### Electron affinity, ionisation energy and mean nearest-neighbour distance of sheets that contain silicon

This table holds electron affinity, ionisation energy and mean nearest-neighbour distance for 10 sheets that contain silicon, all calculated in VASP at the PBEsol level.

\begin{tabular}{lrrr}
\hline
crystal & electron affinity (eV) & ionisation energy (eV) & mean nearest-neighbour distance (Å) \\
\hline
Si7C & 4.717 & 4.756 & 2.01 \\
SiAs & 3.879 & 5.338 & 2.36 \\
Si3As2P & 4.000 & 5.383 & 2.32 \\
SiSnSe2S2 & 5.546 & 6.059 & 2.43 \\
InSiS3 & 4.333 & 6.326 & 2.24 \\
SiSn2S6 & 5.320 & 6.537 & 2.39 \\
Hg3SiPb2Cl18 & 6.088 & 7.433 & 2.47 \\
Zn3Si2PbCl18 & 6.090 & 7.552 & 2.31 \\
Cd3SiPb2Cl18 & 6.119 & 7.643 & 2.46 \\
Zn3SiPb2Cl18 & 6.133 & 7.656 & 2.39 \\
\hline
\end{tabular}

Ionisation energy and electron affinity tend to rise together: where ionisation energy is higher, electron affinity is usually larger. An exception: Si3As2P has a higher ionisation energy than Si7C (5.383 eV, 4.756 eV), while its electron affinity of 4.000 eV is smaller than the 4.717 eV of Si7C. Averaged over the 4 crystals that contain lead, ionisation energy is 7.571 eV. Over the remaining crystals it is 5.733 eV. Ionisation energy is highest for Zn3SiPb2Cl18, at 7.656 eV, and lowest for Si7C, at 4.756 eV.